## Table of formation energy, band gap and effective electron mass for crystals of space group Cmmm that contain oxygen

Below are r2SCAN values of formation energy, band gap and effective electron mass for 12 crystals of space group Cmmm that contain oxygen, all calculated with VASP.

| crystal | formation energy (eV/atom) | band gap (eV) | electron mass (mₑ) |
|---|---|---|---|
| Ba2SrHf3O9 | -3.7418 | 4.22 | 0.48 |
| LaTaO4 | -3.3015 | 2.81 | 0.81 |
| ZrHf2GeO8 | -3.2912 | 3.04 | 0.74 |
| Hf3SnO8 | -3.2772 | 2.74 | 0.67 |
| Sr3HfSn2O9 | -2.9043 | 3.37 | 0.32 |
| NaLiTa2O6 | -2.8929 | 2.82 | 0.45 |
| Sr3ZnO4 | -2.4901 | 2.47 | 0.33 |
| ScAsO4 | -2.3622 | 1.44 | 0.36 |
| SiGeSn2O8 | -2.0496 | 2.26 | 0.26 |
| ZrSn2Pb3O9 | -1.9721 | 3.13 | 0.33 |
| WTeO6 | -1.6234 | 1.70 | 0.38 |
| ZnGeO2 | -1.0338 | 0.74 | 0.33 |

Crystals with a higher formation energy tend to have a smaller band gap. The trend does not hold for ZrSn2Pb3O9 and Hf3SnO8, among others: ZrSn2Pb3O9 has the higher formation energy of the two (-1.9721 eV/atom against -3.2772 eV/atom) but a larger band gap (3.13 eV against 2.74 eV).